### Effective hole mass, effective electron mass, density and mean nearest-neighbour distance of crystals of four elements

To get a feel for how such data can be read, we start from a table of 6 crystals of four elements. Their effective hole mass, effective electron mass, density and mean nearest-neighbour distance were calculated with r2SCAN+rVV10 in VASP.

```
crystal            hole mass (mₑ)  electron mass (mₑ)  density (g/cm³)  mean nearest-neighbour distance (Å)
GeSb2Te2Se2 (R3m)             0.4                0.17              6.1                                2.855
GeBi3SbS7 (P3m1)              0.6                0.25              5.9                                2.727
Bi2BrClO2 (P4mm)              1.3                0.37              7.9                                2.586
MgZn8CdSe10 (Pm)              0.3                0.13              5.2                                2.454
Y3Sc2In3N8 (Cm)               0.6                0.41              6.5                                2.317
ZrTiPb2O6 (Fm-3m)             0.5                0.77              8.3                                2.144
```

Reading down the column, we find that the mean nearest-neighbour distance is largest for GeSb2Te2Se2, at 2.855 Å, and smallest for ZrTiPb2O6, at 2.144 Å. The mean nearest-neighbour distance and the effective electron mass generally move in opposite directions here: where the mean nearest-neighbour distance is larger, the effective electron mass is usually smaller. We should not expect the rule to hold for every pair. For GeBi3SbS7 and MgZn8CdSe10, the mean nearest-neighbour distance values are 2.727 Å and 2.454 Å, so GeBi3SbS7 has the larger one, but the effective electron mass values are 0.25 mₑ and 0.13 mₑ, and the effective electron mass of GeBi3SbS7 is larger.

It is worth remembering that such calculations say nothing about whether each of these crystals can be produced, and a few of them exist only on paper.